This table gives minimum direct gaps for 6 crystals that contain arsenic. The values are not measured. They were calculated with PBE, using CP2K 2026.2. Unlike the other columns, the mean atomic mass is fixed by the formula and needs no calculation.

```
crystal	structure	minimum direct gap (eV)	mean atomic mass (u)
LaMnFeIr2As12	P-1	0.534	90
Ga5BAs6	Cm	0.252	67
BaSrMg4As4	P-3m1	1.299	62
Al8GaInAs10	Cm	1.171	57
AgAsO3	C2/c	0.975	46
Al2AsP	Cm	1.855	40
```

- The minimum direct gap is largest for Al2AsP, at 1.855 eV, and smallest for Ga5BAs6, at 0.252 eV.
- The table shows a tendency for the mean atomic mass to decrease as the minimum direct gap increases. Some crystals do not fit this tendency.
- The tendency does not hold for BaSrMg4As4 and AgAsO3. For BaSrMg4As4, the minimum direct gap is 1.299 eV and the mean atomic mass is 62 u. For AgAsO3, they are 0.975 eV and 46 u. So BaSrMg4As4 has the larger minimum direct gap but the higher mean atomic mass.